**Calculated mean nearest-neighbour distance and net spin moment per atom for a set of films with (111) faces**

The following table presents the mean nearest-neighbour distance and net spin moment per atom of 6 films with (111) faces, as calculated with r2SCAN using the unnamed plane-wave code.

```
crystal,crystal structure,film,mean nearest-neighbour distance (Å),net moment per atom (μB)
VPt3(111),Cu3Au type,11.3 Å,2.68,0.3
Ti2Al3(111),–,"12 Å, Ti at the surface",2.78,0.5
Fe2Co3Pt15(111),–,"11 Å, Fe at the surface",2.69,0.9
MnPt3(111),Cu3Au type,9.1 Å,2.73,1.2
GdPt3(111),Cu3Au type,7.1 Å,2.87,1.8
Co(111),fcc,8.1 Å,2.41,1.8
```

The values given here reveal no systematic dependence of the net spin moment per atom on the mean nearest-neighbour distance. The mean nearest-neighbour distance ranges from 2.41 Å for Co(111) to 2.87 Å for GdPt3(111).